The table below has 6 sheets that contain iodine in it. The columns are layer spacing, minimum direct gap, energy above the bulk and mean nearest-neighbour distance. None of it is measured. It all comes from LDA runs in SIESTA.

```
crystal,form,layer spacing (Å),minimum direct gap (eV),energy above the bulk (J/m²),mean nearest-neighbour distance (Å)
ZrIN,2 layers,9.1584,1.10,0.22,2.3927
MgIBr,2 layers,6.3281,3.52,0.19,2.7523
YIO,3 layers,8.9690,3.57,0.18,2.5772
PbI2,4 layers,6.7834,2.14,0.17,3.1987
HfIN,2 layers,10.3182,2.06,0.16,2.4155
MgI2,3 layers,6.6991,3.94,0.14,2.9016
```

Which crystal has the largest mean nearest-neighbour distance? That's PbI2, at 3.1987 Å. The smallest belongs to ZrIN, at 2.3927 Å. The layer spacing and the mean nearest-neighbour distance mostly pull in opposite directions. The crystals with the larger layer spacing tend to have the smaller mean nearest-neighbour distance. Here's an exception. The layer spacing of PbI2, 6.7834 Å, is larger than the 6.3281 Å of MgIBr. Even so, the mean nearest-neighbour distance of PbI2 is larger: 3.1987 Å, where MgIBr has 2.7523 Å.